Electron affinity, ionisation energy and band gap of films with (10-10) faces

This section looks at 6 films with (10-10) faces. For each of them, the electron affinity, ionisation energy and band gap were calculated with revTPSS, using VASP. For the relaxation of the crystal structures, PBE was used, a different method from the one behind these values.

```
crystal         crystal structure              film  electron affinity (eV)  ionisation energy (eV)  band gap (eV)
Si3Sn(10-10)                P-3m1  10.5 Å, H-capped                     4.0                    4.31           0.32
NaS(10-10)                  P-62m            17.7 Å                     3.2                    3.82           0.58
Sc2GaN3(10-10)              P-3m1             5.5 Å                     3.2                    5.26           2.05
AlN(10-10)               wurtzite            10.8 Å                     2.9                    5.64           2.73
BN(10-10)                wurtzite             8.9 Å                     2.5                    6.30           3.82
BaLiBi(10-10)               P-62m             7.3 Å                     2.2                    2.71           0.49
```

As a rough trend, the band gap is larger for crystals whose ionisation energy is higher. Si3Sn(10-10) and NaS(10-10) go against this tendency. Si3Sn(10-10) has the higher ionisation energy of the two (4.31 eV against 3.82 eV), but its band gap (0.32 eV) is smaller than that of NaS(10-10) (0.58 eV). The ionisation energy ranges from 2.71 eV for BaLiBi(10-10) up to 6.30 eV for BN(10-10). For the crystals that contain nitrogen, 3 in total, the mean ionisation energy is 5.73 eV. For the rest it is 3.61 eV.